The table below lists the bulk modulus, elastic constant C33 and density of 9 crystals that contain scandium, calculated with PET-MAD-S 1.6 in UPET.

| crystal | structure | bulk modulus (GPa) | C33 (GPa) | density (g/cm³) |
|---|---|---|---|---|
| ScH2F | P4/mmm | 57.4 | 297 | 1.79 |
| Sc5AlN6 | P31m | 157.2 | 277 | 3.63 |
| Sc4AlGa3N8 | P-4 | 163.1 | 208 | 4.31 |
| Y2Sc2InN5 | I4/mmm | 165.5 | 307 | 5.76 |
| ScGaO3 | R3 | 170.1 | 251 | 4.89 |
| Sc4InN5 | I4/m | 187.4 | 353 | 5.23 |
| YScAlN3 | P3m1 | 188.6 | 423 | 4.94 |
| ScInN2 | P4/nmm | 191.8 | 309 | 6.53 |
| ScZrN2 | R-3m | 211.9 | 404 | 5.82 |

Crystals with a higher density generally had a higher bulk modulus as well. Y2Sc2InN5 and YScAlN3 went against this trend. Y2Sc2InN5 had the higher density of the two (5.76 g/cm³ against 4.94 g/cm³), yet its bulk modulus was lower: 165.5 GPa against 188.6 GPa. Whether each of these crystals could be synthesised was outside what the calculations showed. Some had been proposed only on paper.